**Table of band gap and density: crystals of space group P-3m1 that contain silver**

The table lists band gap and density for 10 crystals of space group P-3m1 that contain silver, calculated with PBEsol in Quantum ESPRESSO.

```
crystal    band gap (eV)  density (g/cm³)
AgAuO2             0.000           10.434
Y3AgIr2            0.000           10.345
InCu2Ag            0.000            9.336
In3Ag2             0.000            8.386
SrAg2Te2           0.818            6.602
ScInAg2O4          0.806            6.495
SrAg2Se2           0.415            6.463
SrAg2S2            0.731            5.741
Y2CuAgO4           2.146            5.499
RbAgI2             2.089            5.237
```

Crystals with a higher density mostly have a smaller band gap. Against this tendency, the density of SrAg2Te2 exceeds that of SrAg2Se2 (6.602 g/cm³ against 6.463 g/cm³), while its band gap is larger: 0.818 eV against 0.415 eV.

Measured band gaps are usually larger than those from PBEsol.